Summary of Drude plasma energy, density of states near the Fermi level and basal-plane product of resistivity and mean free path in crystals of space group R-3m that contain nitrogen

Here we give calculated Drude plasma energy, density of states near the Fermi level and basal-plane product of resistivity and mean free path for 7 crystals of space group R-3m that contain nitrogen. All values come from PBEsol runs in Quantum ESPRESSO.

| crystal | Drude plasma energy (eV) | DOS within 0.2 eV of the Fermi level (states/eV per atom) | basal-plane product of resistivity and mean free path (×10⁻¹⁶ Ω m²) |
|---|---|---|---|
| Mg2InN | 5.03 | 0.283 | 13.68 |
| InCd2N | 5.18 | 0.413 | 12.98 |
| Zr2CN | 6.47 | 0.251 | 10.42 |
| Zn2InN | 5.23 | 0.268 | 14.90 |
| Sr2N | 2.55 | 0.322 | 25.34 |
| Ba2N | 2.21 | 0.662 | 22.57 |
| Hf2CN | 6.89 | 0.220 | 10.13 |

Of all entries, Ba2N has the highest density of states near the Fermi level, at 0.662 states/eV per atom, and Hf2CN the lowest, at 0.220 states/eV per atom. Across the table, Drude plasma energy and density of states near the Fermi level mostly move in opposite directions, a higher Drude plasma energy usually meaning a lower density of states near the Fermi level. InCd2N runs against this trend: its Drude plasma energy is higher than that of Mg2InN (5.18 eV against 5.03 eV), yet its density of states near the Fermi level, at 0.413 states/eV per atom, is higher than the 0.283 states/eV per atom of Mg2InN.